The table lists 10 crystals of space group R3m that contain sulfur with their formation energy, lattice parameter a and density, calculated with PW91 in SIESTA 5.4.2. Unlike the other columns, the mean atomic mass comes directly from the formula, not from the calculations.

\begin{tabular}{lrrrr}
\hline
crystal & mean atomic mass (u) & formation energy (eV/atom) & a (Å) & density (g/cm³) \\
\hline
CdHg4S5 & 108 & -0.5207 & 4.214 & 6.855 \\
MgHg4SeS4 & 103 & -0.5563 & 4.240 & 6.377 \\
CdHgSeS & 106 & -0.5319 & 4.282 & 6.373 \\
Zn4HgS5 & 62 & -0.7172 & 3.927 & 4.774 \\
Cd7SeS6 & 76 & -0.6723 & 4.233 & 4.679 \\
Zn3Cd2TeS4 & 68 & -0.6317 & 4.073 & 4.599 \\
CdCu4S5 & 53 & -0.2708 & 3.744 & 4.542 \\
MgZn4SeS4 & 49 & -0.9305 & 3.945 & 3.764 \\
Mg5Zn3S8 & 36 & -1.2066 & 3.655 & 3.352 \\
Be4CdS5 & 31 & -0.9433 & 3.557 & 3.119 \\
\hline
\end{tabular}

A higher mean atomic mass tends to go with a larger lattice parameter a in this table. CdHg4S5 and MgHg4SeS4 go against this tendency: CdHg4S5 has the higher mean atomic mass (108 u against 103 u), yet its lattice parameter a, 4.214 Å, is smaller than that of MgHg4SeS4, 4.240 Å. Among these crystals, Be4CdS5 has the smallest lattice parameter a, 3.557 Å, while that of CdHgSeS is largest, 4.282 Å.